**Calculated electron affinity, ionisation energy and band gap of films with (010) faces**

For 16 films with (010) faces we tabulate the electron affinity, ionisation energy and band gap. These are computed results, obtained with PBE+D3 using CP2K. The crystal structures had been relaxed beforehand with a different method, PBE.

```
crystal              crystal structure                     film  electron affinity (eV)  ionisation energy (eV)  band gap (eV)
SiO2(010)                       Pna2_1                   10.7 Å                     4.1                     8.1          4.028
Ag2O3(010)                        Fdd2                   12.9 Å                     6.7                     6.9          0.191
Al2Ga2InAs5(010)                    Cm                    4.1 Å                     3.7                     5.4          1.749
BaCa2F6(010)                      Immm                    8.7 Å                     2.1                     7.1          4.982
AlGaInAs3(010)                       –  10 Å, As at the surface                     4.1                     4.9          0.796
GaInAsP(010)                        Cm                    6.2 Å                     4.4                     5.4          1.048
Bi3SbTe5Se(010)                     Cm                    4.3 Å                     3.5                     5.0          1.472
GaInS3(010)                         Cm                    3.8 Å                     4.0                     6.2          2.220
SiCO4(010)                          Cc                    3.9 Å                     2.2                     8.2          5.941
Li4SiGeS6(010)                      Cm                   11.8 Å                     3.6                     6.0          2.408
Cd3HgSe2S2(010)                     Cm                    4.3 Å                     3.9                     6.0          2.083
KSb(010)                        P2_1/c                    7.1 Å                     2.9                     3.1          0.215
CuSbS2(010)                       Pnma                    7.7 Å                     4.3                     5.1          0.743
BaSeS(010)                          Cc                    9.9 Å                     3.3                     4.4          1.138
CuBiTeSe(010)                   Pmc2_1                    4.4 Å                     3.8                     4.6          0.803
Al5Ga5In5As9P6(010)                  –   10 Å, P at the surface                     4.3                     5.1          0.820
```

The highest ionisation energy in the table belongs to SiCO4(010), at 8.2 eV, and the lowest to KSb(010), at 3.1 eV. The ionisation energy and the band gap tend to rise together: a higher ionisation energy mostly goes with a larger band gap.

One case running against this is Ag2O3(010), whose ionisation energy (6.9 eV) exceeds that of Bi3SbTe5Se(010) (5.0 eV) while its band gap (0.191 eV) is smaller than that of Bi3SbTe5Se(010) (1.472 eV). The tendency fails too for CuSbS2(010) relative to BaSeS(010). The ionisation energy of CuSbS2(010) is higher (5.1 eV and 4.4 eV respectively), but its band gap is smaller (0.743 eV and 1.138 eV respectively).